Minimum direct gaps for crystals that contain silicon, as calculated

Calculations with PBEsol in GPAW give the minimum direct gaps for the 10 crystals that contain silicon in the table below. The mean atomic mass is fixed by the composition, so it is given here without any calculation.

```
crystal           structure  minimum direct gap (eV)  mean atomic mass (u)
SiO2                   Pnma                      5.7                  20.0
SiSn3O8                  P2                      1.7                  42.7
SiGe4SnN8                Pm                      1.9                  39.2
BaSiO3     cubic perovskite                      1.6                  42.7
CdSiO3                  R-3                      2.5                  37.7
SiGeO4                P-6m2                      3.9                  27.5
HfSiGe2O8                C2                      4.4                  40.0
Si3CO8                 Cmmm                      2.1                  18.7
SiGe7                  C2/m                      0.2                  67.1
SiGe                   P2_1                      0.9                  50.4
```

Of all the crystals in the table, SiO2 has the largest minimum direct gap, 5.7 eV, and SiGe7 the smallest, 0.2 eV. Crystals with a larger minimum direct gap mostly have a lower mean atomic mass. One exception: HfSiGe2O8 has a larger minimum direct gap than Si3CO8 (4.4 eV against 2.1 eV), while its mean atomic mass is higher (40.0 u against 18.7 u). Averaged over the 7 crystals that contain oxygen, the minimum direct gap is 3.1 eV, compared with 1.0 eV for the remaining crystals.